Calculated distance to the site's neighbours and change in volume per atom of point defects in crystals that contain zinc

The table below covers 11 point defects in crystals that contain zinc. For each one it gives the distance to the site's neighbours and change in volume per atom as I computed them with r2SCAN in the unnamed code.

```
crystal     crystal structure                      defect  mean distance to neighbours (Å)  change in volume (%)
ZnAl3C3                   R3m                    14.3% Cd                             2.32                  1.32
ScZn3AlO6                 R3m  Ga-doped, cell of 44 atoms                             1.89                  0.58
ZnHg3Se2S2               Pmm2   P-doped, cell of 32 atoms                             2.44                 -0.27
ZnGeP2                  I-42d  Cu-doped, cell of 40 atoms                             2.27                 -0.74
ZnAlNO                 Pmc2_1  As-doped, cell of 32 atoms                             2.31                  5.08
MgZn2CdS4                P3m1  Hg-doped, cell of 32 atoms                             2.52                  0.12
ZnO               zinc blende                     3.7% Pb                             2.28                  2.26
Zn3CdO4                  P3m1                    4.17% Al                             1.81                 -0.35
ZnS               zinc blende                    6.25% Cu                             2.29                 -0.76
ZnCd3HgSe5                 Cm  Bi-doped, cell of 40 atoms                             2.80                  1.29
InGaZnO4                  R3m  Cd-doped, cell of 49 atoms                             2.17                  1.29
```

For these entries the distance to the site's neighbours and the change in volume per atom look unrelated, at least without a clear trend one way or the other. Of all the entries, Bi-doped ZnCd3HgSe5 comes out with the largest distance to the site's neighbours (2.80 Å), while the smallest distance to the site's neighbours belongs to Zn3CdO4 with 4.17% Al (1.81 Å). I get a mean distance to the site's neighbours of 2.09 Å for the 5 crystals that contain oxygen and 2.44 Å for all others.